Results for films with (0001) faces: density of states near the Fermi level and work function

Calculated values of density of states near the Fermi level and work function are reported here for 11 films with (0001) faces. All calculations used PBEsol as implemented in SIESTA. All structures were first relaxed with PBE and then used as input.

| crystal | crystal structure | film | DOS within 0.2 eV of the Fermi level (states/eV per atom) | work function (eV) |
|---|---|---|---|---|
| Fe2O3(0001) | R-3c | 8.9 Å | 0.83 | 3.80 |
| Ti(0001) | hcp | 9.3 Å | 1.73 | 3.92 |
| Sn2Pb3(0001) | – | 15 Å, Sn at the surface | 0.65 | 3.92 |
| Cd2Pb3(0001) | – | 15 Å, Cd at the surface | 0.65 | 3.93 |
| VSi2(0001) | P6_422 | 10.6 Å | 0.64 | 4.06 |
| In3Ni2(0001) | P-3m1 | 16.1 Å | 0.40 | 4.12 |
| Ga3Ni2(0001) | P-3m1 | 9.9 Å | 0.36 | 4.25 |
| FeCo2(0001) | CdI2 type | 12.3 Å | 1.28 | 4.83 |
| Fe3Re(0001) | P6_3/mmc | 4.0 Å | 1.30 | 4.90 |
| Co(0001) | hcp | 6.0 Å | 1.21 | 4.95 |
| Rh3W(0001) | P6_3/mmc | 6.6 Å | 1.45 | 5.17 |

Within this set, work function does not follow density of states near the Fermi level in any clear way. The density of states near the Fermi level ranges from 0.36 states/eV per atom for Ga3Ni2(0001) to 1.73 states/eV per atom for Ti(0001).